The minimum optical phonon frequency and maximum zone-centre phonon frequency without LO shift of crystals that contain aluminium from calculation

We calculated the minimum optical phonon frequency and maximum zone-centre phonon frequency without LO shift of 20 crystals that contain aluminium with PET-OMat-S in UPET. The table collects the results.

```
crystal              min. optical phonon at Γ (cm⁻¹)  max. phonon at Γ, no LO shift (cm⁻¹)
MgAlIr2 (Heusler)                             140.88                                   353
LaAl3Pd2 (P6/mmm)                             102.41                                   383
AlPtW6 (P-4m2)                                 58.46                                   334
HfAlB4 (Pmmm)                                 134.24                                   941
Al4InPN6 (P3m1)                              -239.86                                   783
Al4InSb4N (R3m)                              -173.70                                   688
Al3InNi4 (Im-3m)                               83.77                                   307
AlFe2Co3 (P4/mmm)                             144.20                                   341
CrAl8Mo (C2/m)                                 98.51                                   367
LaAl2BiO6 (R32)                               -95.93                                   712
Sr3Hf3Al2C2 (P-4m2)                          -286.17                                   604
AlGa5Sb6 (Pm)                                  43.51                                   310
Al6Co2RhRu3 (Cmmm)                            121.90                                   401
NbAl2Ir (I-4m2)                               125.14                                   343
Al2Cu (P-3m1)                                 105.40                                   339
TiNb3Al2Cu6 (P-3m1)                            61.17                                   263
AlGa3Sb3N (Pmm2)                              -42.51                                   362
TiNbAl2Ni4 (P4/mmm)                            63.52                                   326
Al2Ga6PN7 (Cm)                                 76.33                                   714
Ta5Al2C3 (R-3m)                                54.66                                   650
```

In this set, the maximum zone-centre phonon frequency without LO shift does not follow the minimum optical phonon frequency in any clear way. Averaged over the 3 crystals that contain indium, the minimum optical phonon frequency is -109.93 cm⁻¹. The remaining crystals average 53.28 cm⁻¹.

Negative frequencies in the table denote imaginary modes, indicating that the structure is not stable in this form.